This table lists the density of states near the Fermi level and defect formation energy of 9 point defects in crystals that contain tantalum. All values were calculated with PBE in VASP 6.6.1.

```
crystal    crystal structure                             defect  DOS within 0.4 eV of the Fermi level (states/eV per atom)  defect formation energy (eV)
ScTaC2                  R-3m   B interstitial, cell of 29 atoms                                                      0.197                          2.17
Ta3B2                 P4/mbm   C interstitial, cell of 31 atoms                                                      0.263                          1.85
Sr2TiTaO6             P4/mmm  Ta interstitial, cell of 31 atoms                                                      0.263                          8.12
TiTaC2                P4/mmm       Ta vacancy, cell of 31 atoms                                                      0.272                          6.38
Zr2TaNbN4              P-6m2   C interstitial, cell of 33 atoms                                                      0.346                          4.75
TaP2                  I4/mmm   B interstitial, cell of 28 atoms                                                      0.378                          2.81
TaMo3N4                P-3m1   C interstitial, cell of 33 atoms                                                      0.379                          3.89
TaMoN2                  Pmm2   O interstitial, cell of 33 atoms                                                      0.394                          3.85
TaNbN                 P4/nmm   N interstitial, cell of 25 atoms                                                      0.484                         -2.07
```

The density of states near the Fermi level spans a range from 0.197 states/eV per atom for the B interstitial in ScTaC2 to 0.484 states/eV per atom for the N interstitial in TaNbN. Knowing the density of states near the Fermi level of a crystal in this table does not tell you much about its defect formation energy.

Each defect is neutral. Its energy is counted for atoms exchanged with the pure elements.